**Crystals that contain niobium: density, formation energy and volume per atom**

Here are calculated values for 12 crystals that contain niobium, covering density, formation energy and volume per atom, obtained with SevenNet-l3i5 using SevenNet 0.13.0. The mean atomic mass in the table is not a calculated result but follows directly from the formula.

```
crystal	density (g/cm³)	mean atomic mass (u)	formation energy (eV/atom)	volume per atom (Å³)
Ta3NbRu4 (I4/mmm)	13.404	130	-0.2829	16.11
HfTaNbSi3 (I4mm)	8.325	89	-0.3715	17.84
TaNb3N4 (P-6m2)	9.807	64	-1.0848	10.92
Ti2Nb3CrN6 (P3m1)	6.972	43	-1.0918	10.13
ZrNbCN (P4/mmm)	7.338	53	-1.1064	11.89
TaNb5S4O4 (Pm)	5.658	60	-1.4411	17.56
LaNbPb2O6 (P4/mmm)	7.486	74	-1.9002	16.46
Ta2NbTl3B2O12 (Amm2)	7.645	64	-2.2576	13.92
HfTiNb2O8 (Pmm2)	6.825	45	-2.7423	10.95
LaNbSi2O8 (I-4m2)	4.742	35	-2.7555	12.14
CsLaNb2O7 (P4/mmm)	5.248	52	-2.7616	16.39
YNbO4 (I4_1/a)	5.290	41	-3.0896	12.86
```

The formation energy is highest for Ta3NbRu4, at -0.2829 eV/atom, and lowest for YNbO4, at -3.0896 eV/atom. Crystals with a higher formation energy tend to have a higher density as well, though the trend is not strict.

This does not hold for Ti2Nb3CrN6 and Ta2NbTl3B2O12: the formation energy of Ti2Nb3CrN6 is higher (-1.0918 eV/atom compared with -2.2576 eV/atom), but its density is lower, 6.972 g/cm³ against 7.645 g/cm³. Averaged over the 7 entries that contain oxygen, the formation energy is -2.4211 eV/atom, while the remaining crystals average -0.7875 eV/atom.